For 7 crystals of space group C2/m, the volume per atom and density given below were calculated with r2SCAN using VASP 6.6.1. The mean atomic mass is determined by the formula and is independent of the calculations.

```json
[
  {"crystal": "LiCrO2", "mean atomic mass (u)": 22.73, "volume per atom (Å³)": 8.7, "density (g/cm³)": 4.34},
  {"crystal": "HfSi2Ge4SnO16", "mean atomic mass (u)": 37.49, "volume per atom (Å³)": 9.6, "density (g/cm³)": 6.45},
  {"crystal": "TiTa4WC6", "mean atomic mass (u)": 85.63, "volume per atom (Å³)": 10.9, "density (g/cm³)": 13.09},
  {"crystal": "Sc2AlIn3N6", "mean atomic mass (u)": 45.45, "volume per atom (Å³)": 11.6, "density (g/cm³)": 6.53},
  {"crystal": "Ti2V2CN", "mean atomic mass (u)": 37.27, "volume per atom (Å³)": 11.7, "density (g/cm³)": 5.29},
  {"crystal": "Hg4Te2SeS", "mean atomic mass (u)": 146.07, "volume per atom (Å³)": 25.4, "density (g/cm³)": 9.55},
  {"crystal": "Ba3Ge2Pb7", "mean atomic mass (u)": 167.30, "volume per atom (Å³)": 32.5, "density (g/cm³)": 8.54}
]
```

Among the crystals listed, TiTa4WC6 has the highest density, at 13.09 g/cm³, and LiCrO2 the lowest density, at 4.34 g/cm³. Where the mean atomic mass is higher, the density is usually higher too. One departure from the trend concerns Ba3Ge2Pb7 and TiTa4WC6. The mean atomic mass is 167.30 u for Ba3Ge2Pb7 and 85.63 u for TiTa4WC6, while the density is 8.54 g/cm³ and 13.09 g/cm³ respectively, so the density of Ba3Ge2Pb7 is lower. The volume per atom of Ba3Ge2Pb7 is 32.5 Å³, against 10.9 Å³ for TiTa4WC6. This larger volume explains why Ba3Ge2Pb7 is the less dense crystal even though its atoms are heavier on average.